**The band gap and ionisation energy of films with (100) faces**

The table lists 18 films with (100) faces with their band gap and ionisation energy. All values were calculated with PBEsol in VASP 6.6.1.

```
crystal          crystal structure             film  band gap (eV)  ionisation energy (eV)
CsPbBr3(100)                I4/mcm           12.2 Å           2.19                   5.825
YSc2InN4(100)                I-4m2            9.3 Å           0.98                   3.760
LiNiO2(100)                   C2/m            4.7 Å           0.24                   6.724
AlIn2Cu3O6(100)               C2/m           15.2 Å           0.43                   5.037
YSc4N5(100)                   C2/m           18.6 Å           0.24                   3.853
MgAs2O6(100)              P4_2/mnm            4.5 Å           2.52                   8.408
Ag2S(100)                     Cmcm            9.3 Å           1.41                   5.608
AlIn2N3(100)                Cmc2_1           15.3 Å           0.86                   5.306
Ga3In2As4P(100)              I-4m2            4.1 Å           1.21                   5.090
Cd5Te3Se2(100)               I-4m2            6.7 Å           1.24                   5.286
Al2BAsP2(100)                 Imm2            5.5 Å           0.18                   5.404
Na2CdSnTe4(100)              I-42m            8.2 Å           1.08                   5.565
Si2Ge(100)                    C2/m  5.8 Å, H-capped           1.40                   4.817
TiO2(100)                     C2/m            5.8 Å           3.32                   7.970
CaLaAlO4(100)                 I4mm            5.6 Å           2.20                   4.036
HfVO4(100)                    Cmmm            6.5 Å           0.32                   6.094
Ga3As2P(100)                  Imm2            3.9 Å           1.59                   5.332
In5Sb2As3(100)               I-4m2            4.4 Å           0.91                   4.749
```

The data give no clear trend between the ionisation energy and the band gap. The 3 crystals that contain nitrogen have a mean ionisation energy of 4.306 eV. The others have a mean of 5.730 eV.

At the top of the range in ionisation energy is MgAs2O6(100), with 8.408 eV. At the bottom is YSc2InN4(100), with 3.760 eV. Al2BAsP2(100) and Ga3As2P(100) have nearly the same ionisation energy, 5.404 eV and 5.332 eV. Their band gaps differ clearly, with 0.18 eV against 1.59 eV.